A look at formation energies in crystals that contain molybdenum

What follows are the calculated formation energies of 11 crystals that contain molybdenum. The method was rev-vdW-DF2, and the program was VASP. The mean atomic mass needs no simulation. Each formula determines it.

```
crystal       structure  mean atomic mass (u)  formation energy (eV/atom)
W2Mo2Te7S            Cm                123.74                      -0.243
W2MoSnTe4Se4         Cm                117.39                      -0.167
NbMoTe4           P-6m2                116.54                      -0.339
Ti2WMoTe8         P-6m2                116.36                      -0.366
Mo3SnSe8           Pmm2                 86.53                      -0.410
WMoN2             P-3m1                 76.95                      -0.502
WMo3Te2S6            Pm                 76.60                      -0.794
MoSeS              P3m1                 68.99                      -0.616
WMoS4                Cm                 68.01                      -1.006
ZrW2MoS8          P-6m2                 67.61                      -1.056
Zr2MoSnS8          P3m1                 54.47                      -1.111
```

The formation energy spans a range from -1.111 eV/atom for Zr2MoSnS8 to -0.167 eV/atom for W2MoSnTe4Se4. As a rule, the mean atomic mass is higher where the formation energy is higher. Compare W2MoSnTe4Se4 with W2Mo2Te7S. The formation energy is -0.167 eV/atom for W2MoSnTe4Se4 and -0.243 eV/atom for W2Mo2Te7S. The mean atomic mass is 117.39 u for W2MoSnTe4Se4 and 123.74 u for W2Mo2Te7S. So W2MoSnTe4Se4 has the higher formation energy but the lower mean atomic mass. On average, the formation energy is -0.804 eV/atom for the 6 crystals that contain sulfur. For the rest, it is -0.357 eV/atom.